### Elastic constant C44 and Young's modulus across crystals that contain cobalt

The table below covers 16 crystals that contain cobalt. The elastic constant C44 and Young's modulus in it were calculated with PBEsol, using the unnamed code.

```
crystal              C44 (GPa)  Young's modulus (GPa)
CoSb3 (Im-3)              53.7                  156.1
TiZnCo6C2 (P4/mmm)        93.3                  308.3
LiCoO2 (R-3m)             60.0                  227.4
NaCoO2 (R-3m)             75.5                  231.7
AlCoCu (I4mm)            132.7                  210.6
Ta3Co2Cu (P4/mmm)        106.0                  173.7
NbCo6Mo (P4/mmm)         158.8                  313.8
CoCu2Mo (P4mm)           134.4                  226.4
CeYCo6B4 (P6/mmm)        128.4                  315.1
Ti3Co4Rh (R-3m)           55.5                  163.7
NbCo2 (cubic Laves)      149.5                  335.2
Co2RuSi6 (P-3m1)          72.3                  159.4
Fe2Co3Ge (P-3m1)          76.0                  233.0
LiCo2Si (Heusler)        141.9                  312.6
Co4SiGe3 (R3)             88.8                  246.7
V7Co (I4/mmm)             54.3                  189.8
```

A crystal with a higher elastic constant C44 here usually also has a higher Young's modulus, though it isn't a strict rule. Against the trend, AlCoCu has a higher elastic constant C44 than Fe2Co3Ge, 132.7 GPa against 76.0 GPa, and a Young's modulus that is lower, 210.6 GPa against 233.0 GPa. Among these crystals, NbCo6Mo has the highest elastic constant C44, 158.8 GPa, while CoSb3 has the lowest, 53.7 GPa.